The following table gives 11 crystals of space group P4mm that contain oxygen together with their volume per atom and density, as obtained from CHGNet 0.3.0 calculations run in the chgnet package. The mean atomic mass was not obtained from the calculations but simply worked out from each formula.

| crystal | volume per atom (Å³) | density (g/cm³) | mean atomic mass (u) |
|---|---|---|---|
| CaTiO3 | 12.706 | 3.55 | 27.2 |
| SrZrO3 | 14.910 | 5.05 | 45.4 |
| BaSrTi2O6 | 12.913 | 5.36 | 41.7 |
| BaTiO3 | 13.449 | 5.76 | 46.6 |
| NbInAg2O5 | 15.053 | 6.17 | 55.9 |
| Re2WMoO12 | 14.026 | 6.25 | 52.8 |
| VInAg2O5 | 13.227 | 6.44 | 51.3 |
| InAg2SbO5 | 15.061 | 6.52 | 59.1 |
| ScBiO3 | 14.861 | 6.75 | 60.4 |
| TaInAg2O5 | 15.070 | 7.24 | 65.7 |
| BaNb2PbO6 | 14.197 | 7.33 | 62.6 |

BaNb2PbO6 stands out with the highest density in the table (7.33 g/cm³), while the lowest density belongs to CaTiO3 (3.55 g/cm³). The mean atomic mass follows the density fairly well here. In most pairs of crystals, the one with the higher density also has the higher mean atomic mass. Not every pair follows this pattern. Compare VInAg2O5 and NbInAg2O5: VInAg2O5 has the higher density, 6.44 g/cm³ to 6.17 g/cm³, and still its mean atomic mass, 51.3 u, is lower than the 55.9 u of NbInAg2O5. The lower density of NbInAg2O5 compared with VInAg2O5 comes from the larger space its atoms occupy, 15.053 Å³ per atom against 13.227 Å³. This is enough to overcome the heavier atoms of NbInAg2O5, because density is simply mass per atom divided by volume per atom.